The table lists the calculated electron–phonon coupling constant and mean nearest-neighbour distance of 6 crystals that contain germanium. All values were obtained with PBEsol in the unnamed code.

```
crystal    structure  electron–phonon coupling λ  mean nearest-neighbour distance (Å)
Cu3Ge     Cu3Au type                         0.3                                 2.59
CaNi2Ge2      I4/mmm                         0.4                                 2.49
Mo3Ge          Pm-3n                         0.5                                 2.53
VGe2          P6_222                         0.5                                 2.58
LiAgGe      P6_3/mmc                         0.8                                 2.67
Mo6Si2Ge       P-62m                         0.8                                 2.55
```

Of all entries, LiAgGe has the largest mean nearest-neighbour distance (2.67 Å) and CaNi2Ge2 the smallest mean nearest-neighbour distance (2.49 Å). The table shows no clear relation between the electron–phonon coupling constant and the mean nearest-neighbour distance.